Calculated defect formation energy, maximum gap near the Fermi level and outward shift of the neighbours of strontium vacancies

The table below lists the defect formation energy, maximum gap near the Fermi level and outward shift of the neighbours of 8 strontium vacancies, calculated at the r2SCAN level with the unnamed code.

```
crystal,crystal structure,defect,defect formation energy (eV),max. gap near the Fermi level (eV),mean outward shift of neighbours (Å)
SrCaF4,P4/mmm,"Sr vacancy, cell of 47 atoms",14.99,7.5,0.094
SrMoO4,I4_1/a,"Sr vacancy, cell of 23 atoms",11.88,3.1,0.112
SrTa2O6,P4/mmm,"Sr vacancy, cell of 35 atoms",10.12,2.9,0.070
Sr2HfSnO6,C2/m,"Sr vacancy, cell of 29 atoms",9.91,4.8,0.236
SrHfO3,Pnma,"Sr vacancy, cell of 39 atoms",9.75,4.6,0.192
BaSrTi2O6,R3m,"Sr vacancy, cell of 39 atoms",9.74,2.6,0.085
SrTiO3,I4/mcm,"Sr vacancy, cell of 39 atoms",9.61,2.4,0.075
Sr4SnO6,R-3c,"Sr vacancy (6-fold site), cell of 43 atoms",7.76,3.6,0.093
```

On the whole, crystals with a larger maximum gap near the Fermi level also have a larger outward shift of the neighbours. Compare the Sr vacancy in SrCaF4 with the Sr vacancy in SrHfO3: maximum gap near the Fermi level 7.5 eV against 4.6 eV, outward shift of the neighbours 0.094 Å against 0.192 Å. Here the larger maximum gap near the Fermi level comes with a smaller outward shift of the neighbours, contrary to the tendency. At the top of the range for maximum gap near the Fermi level is the Sr vacancy in SrCaF4, with 7.5 eV. At the bottom is the Sr vacancy in SrTiO3, with 2.4 eV.

The defects are neutral, and their energies are for atoms exchanged with the pure elements.